This entry holds the degrees of spin polarisation near the Fermi level of 16 crystals of four elements, as calculated with r2SCAN in VASP. These calculations start from structures relaxed earlier with PBEsol. The mean atomic mass column comes from the formulas, not from the calculations. The calculations do not establish that each of these crystals can be made. Some of them are, for now, only on paper.

```
crystal              mean atomic mass (u)  degree of spin polarisation (%)
La2AlRuO6 (R-3)                        50                              100
CaHfMn4Si4 (C2/m)                      55                               22
TiTaAl3Co (Amm2)                       61                               30
CsFe2SiAs (I4mm)                       70                               48
Ba2TaFeO6 (P4/mmm)                     61                               67
MnFeNi3Pt3 (P4mm)                     109                               34
Sr2NiMoSe6 (Fm-3m)                     80                               31
MnCoCu3Pd3 (P-4m2)                     78                               71
Mn2Cu2AsP (P4mm)                       57                                2
HfRuPb2O6 (Fm-3m)                      79                              100
AlFe3Ni3Sb (Amm2)                      62                               48
Ti3Co3SiGe2 (P-62m)                    55                               14
CrFeCoGe (F-43m)                       60                               95
LaNdCuO4 (I4mm)                        59                               89
MnFe2Pd5Pt2 (P4mm)                    109                               43
MnCo2Ni4Pt (Pmm2)                      75                               64
```

- There is no clear link between mean atomic mass and degree of spin polarisation near the Fermi level in this set.
- The mean atomic mass hardly separates Sr2NiMoSe6 (80 u) from HfRuPb2O6 (79 u), while the degree of spin polarisation near the Fermi level does: 31 % compared with 100 %.
- For the 4 entries that contain oxygen, the mean degree of spin polarisation near the Fermi level is 89 %. The remaining entries give 42 %.